Films that contain antimony: density of states near the Fermi level, band gap and surface energy

The table holds calculated density of states near the Fermi level, band gap and surface energy of 10 films that contain antimony. Method: r2SCAN. Program: VASP.

```
crystal         crystal structure    film  DOS within 0.2 eV of the Fermi level (states/eV per atom)  band gap (eV)  surface energy (J/m²)
Ti5AlSb2(101)              I4/mcm   9.2 Å                                                       1.07           0.00                   1.66
YScSb(100)                 P4/nmm   6.4 Å                                                       1.27           0.00                   1.23
MnRhSb(110)          half-Heusler   8.5 Å                                                       0.57           0.00                   1.21
NiCuSb2(11-20)              P-3m1   6.1 Å                                                       0.49           0.00                   0.93
TiSb2(101)                 I4/mcm   4.3 Å                                                       0.92           0.00                   0.90
LaPd2Sb2(100)              P4/nmm   7.0 Å                                                       0.48           0.00                   0.84
MgCuSb(110)          half-Heusler   8.7 Å                                                       0.10           0.00                   0.82
ThSb(001)               rock salt  15.7 Å                                                       0.61           0.00                   0.65
YSb(001)                rock salt   9.2 Å                                                       0.09           0.00                   0.61
SrCu2Sb2(110)              P4/nmm   4.5 Å                                                       0.38           0.00                   0.59
```

Where the surface energy is higher, the density of states near the Fermi level is mostly higher too. MnRhSb(110) does not follow this. Its surface energy is higher than that of TiSb2(101), 1.21 J/m² against 0.90 J/m². Yet its density of states near the Fermi level is lower: 0.57 states/eV per atom against 0.92 states/eV per atom.

The surface energy is highest for Ti5AlSb2(101) (1.66 J/m²) and lowest for SrCu2Sb2(110) (0.59 J/m²). YScSb(100) and MnRhSb(110) have nearly the same surface energy, 1.23 J/m² and 1.21 J/m². Their density of states near the Fermi level differs clearly: 1.27 states/eV per atom against 0.57 states/eV per atom.